Density, formation energy and mean nearest-neighbour distance for a set of crystals that contain aluminium

We report the density, formation energy and mean nearest-neighbour distance of 15 crystals that contain aluminium, calculated at the r2SCAN level with GPAW 26.7.0. Unlike the other columns, the mean atomic mass follows from the composition.

```
crystal            density (g/cm³)  mean atomic mass (u)  formation energy (eV/atom)  mean nearest-neighbour distance (Å)
Al3SbAsP (P3m1)              3.540                 51.43                       -0.49                                2.456
TiAlCN (P3m1)                3.785                 25.22                       -0.95                                2.005
Ba3Al3Si2Ge (R32)            4.066                 69.08                       -0.50                                2.861
Al2InBN4 (P3m1)              4.644                 29.45                       -0.76                                1.789
Al2InSb2As (Cm)              4.696                 81.20                       -0.34                                2.572
Al3In5P8 (C2/m)              4.834                 56.43                       -0.14                                2.570
Ti4AlSi4Ge3 (C2)             5.069                 45.72                       -0.43                                2.575
Zr2AlC (P6_3/mmc)            5.300                 55.36                       -0.79                                2.484
TaNb2Al9 (Immm)              5.360                 50.80                       -0.45                                2.711
Ti4AlInN2 (P-6m2)            5.466                 45.16                       -1.24                                2.290
Al8Cu3Ir (C222)              5.583                 49.89                       -0.30                                2.526
AlCo3C (Pm-3m)               7.094                 43.16                       -0.08                                2.001
HfZn3AlGa2 (C2/m)            7.214                 77.29                       -0.18                                2.755
Al2Mo3 (P4/mbm)              7.448                 68.36                       -0.01                                2.533
Ta3Al5 (P4/mmm)              8.685                 84.72                       -0.28                                2.800
```

The mean nearest-neighbour distance is largest for Ba3Al3Si2Ge (2.861 Å) and smallest for Al2InBN4 (1.789 Å). The mean nearest-neighbour distance and the mean atomic mass broadly rise together: where the mean nearest-neighbour distance is larger, the mean atomic mass is mostly higher. Ti4AlSi4Ge3 and Zr2AlC go against this trend: Ti4AlSi4Ge3 has the larger mean nearest-neighbour distance of the two (2.575 Å against 2.484 Å), yet its mean atomic mass is lower (45.72 u against 55.36 u). For Al2InSb2As and Ti4AlSi4Ge3, the mean nearest-neighbour distance is almost the same (2.572 Å and 2.575 Å), while the mean atomic mass differs markedly (81.20 u and 45.72 u).